**Computed mean nearest-neighbour distance and density for crystals that contain sulfur**

The following table holds mean nearest-neighbour distance and density of 21 crystals that contain sulfur, as computed with AM05 in VASP 6.6.1. The column of mean atomic mass comes from the chemical formula alone.

\begin{tabular}{lrrr}
\hline
crystal & mean nearest-neighbour distance (Å) & density (g/cm³) & mean atomic mass (u) \\
\hline
CdHg5S6 (Pm) & 2.5506 & 7.1 & 108.98 \\
SnPb2SeS2 (Cm) & 2.8789 & 7.2 & 112.70 \\
Zn4Te2SeS (Amm2) & 2.4553 & 5.3 & 78.47 \\
Cu2ZnSnS4 (I-42m) & 2.3073 & 4.7 & 54.93 \\
CuBiS2 (I-42d) & 2.4030 & 5.9 & 84.16 \\
BiSI (Pnma) & 2.7976 & 6.2 & 122.65 \\
SnS (Pnma) & 2.6282 & 5.3 & 75.38 \\
GaCuTeS (Cc) & 2.3574 & 5.4 & 73.23 \\
Mg2TeS (Cm) & 2.5491 & 3.1 & 52.07 \\
Zn6TeSeS4 (P3m1) & 2.3580 & 4.7 & 60.59 \\
ZrS2 (Pca2\_1) & 2.5127 & 4.4 & 51.78 \\
Pb3TeSeS (P3m1) & 3.0468 & 8.1 & 143.37 \\
Cd4TeSeS2 (P3m1) & 2.5975 & 5.3 & 90.04 \\
TiSnPb2S6 (Amm2) & 2.4144 & 4.5 & 77.33 \\
ZnS (P6\_3mc) & 2.3264 & 4.2 & 48.72 \\
TiS2 (Fd-3m) & 2.4069 & 3.3 & 37.33 \\
ZrHf3S8 (P-42m) & 2.5037 & 6.2 & 73.60 \\
Cu3AsSe2S2 (Cmm2) & 2.2906 & 5.2 & 60.95 \\
YS (rock salt) & 2.7304 & 4.9 & 60.48 \\
CaS (rock salt) & 2.8295 & 2.6 & 36.07 \\
Pb4TeSeS2 (Cmmm) & 3.0309 & 7.9 & 137.44 \\
\hline
\end{tabular}

We see a general tendency for a higher mean atomic mass to go with a higher density. Cd4TeSeS2 and ZrHf3S8 do not fit the tendency. With the higher mean atomic mass (90.04 u against 73.60 u), Cd4TeSeS2 still has the lower density (5.3 g/cm³ against 6.2 g/cm³). Although the atoms of Cd4TeSeS2 are heavier than those of ZrHf3S8, Cd4TeSeS2 has the lower density. The reason is the volume per atom: 28.222 Å³ for Cd4TeSeS2 against 19.748 Å³ for ZrHf3S8. Density is the mean atomic mass divided by that volume. The 4 crystals that contain lead have a mean density of 6.9 g/cm³. The others average 4.9 g/cm³. Pb3TeSeS has the highest density in the table, at 8.1 g/cm³, and CaS the lowest, at 2.6 g/cm³.

Calculations of this kind leave open whether every crystal here can be made. Some of them exist only on paper.